# Calculated transverse speed of sound and mean nearest-neighbour distance of crystals that contain hafnium

For 14 crystals that contain hafnium, the table gives transverse speed of sound and mean nearest-neighbour distance as calculated with PBEsol in VASP.

<table>
<tr><th>crystal</th><th>transverse speed of sound (km/s)</th><th>mean nearest-neighbour distance (Å)</th></tr>
<tr><td>HfBe (CsCl type)</td><td>2.64</td><td>2.6766</td></tr>
<tr><td>ZrHfGe2O8 (I-4)</td><td>3.62</td><td>1.8381</td></tr>
<tr><td>BaSrHfTiO6 (Pmmm)</td><td>3.96</td><td>2.1562</td></tr>
<tr><td>HfSnO4 (I4_1md)</td><td>3.42</td><td>2.0676</td></tr>
<tr><td>HfTiSi2S8 (I-4m2)</td><td>3.49</td><td>2.1922</td></tr>
<tr><td>HfGeN2 (P4/mmm)</td><td>2.91</td><td>2.2503</td></tr>
<tr><td>Hf3NbB8 (P6/mmm)</td><td>4.85</td><td>2.0217</td></tr>
<tr><td>Hf2GaC (P6_3/mmc)</td><td>3.07</td><td>2.4158</td></tr>
<tr><td>HfAlAu2 (Heusler)</td><td>1.34</td><td>2.8284</td></tr>
<tr><td>Hf2SiGeO8 (P2/m)</td><td>4.02</td><td>1.8907</td></tr>
<tr><td>HfTiPb2O6 (R3m)</td><td>2.17</td><td>2.0613</td></tr>
<tr><td>Hf3TiB8 (P6/mmm)</td><td>5.11</td><td>2.0065</td></tr>
<tr><td>HfTaB2 (P4/mmm)</td><td>3.32</td><td>2.3310</td></tr>
<tr><td>HfSe2 (Pca2_1)</td><td>2.10</td><td>2.6193</td></tr>
</table>

Crystals with a higher transverse speed of sound mostly have a smaller mean nearest-neighbour distance. Against this tendency, HfTaB2 has a higher transverse speed of sound than HfTiPb2O6 (3.32 km/s against 2.17 km/s) and yet a larger mean nearest-neighbour distance (2.3310 Å against 2.0613 Å). The highest transverse speed of sound in the table belongs to Hf3TiB8, 5.11 km/s, the lowest to HfAlAu2, 1.34 km/s.